### Computed density of states near the Fermi level and density for crystals that contain tin

We calculated the density of states near the Fermi level and density of 8 crystals that contain tin. The method was PBEsol. The calculations ran in CP2K.

| crystal | structure | DOS within 0.2 eV of the Fermi level (states/eV per atom) | density (g/cm³) |
|---|---|---|---|
| HfSnS4 | Cmmm | 0.1 | 5.15 |
| Zn4SnSe5 | R-3m | 0.1 | 6.38 |
| Ge5Sn3 | Cm | 0.1 | 5.29 |
| CuSn | NiAs type | 0.3 | 7.88 |
| InNiSn | I4/mmm | 0.4 | 8.21 |
| AuSn | P4/mmm | 0.4 | 12.00 |
| La2IrSn4 | Amm2 | 0.6 | 8.22 |
| V4GeSn3 | Cm | 0.9 | 6.67 |

As a rule, a higher density goes with a higher density of states near the Fermi level in this table. Not every pair follows the trend. For AuSn, the density is 12.00 g/cm³ and the density of states near the Fermi level is 0.4 states/eV per atom. For V4GeSn3, they are 6.67 g/cm³ and 0.9 states/eV per atom. So AuSn has the higher density but the lower density of states near the Fermi level. The density ranges from 5.15 g/cm³ for HfSnS4 to 12.00 g/cm³ for AuSn.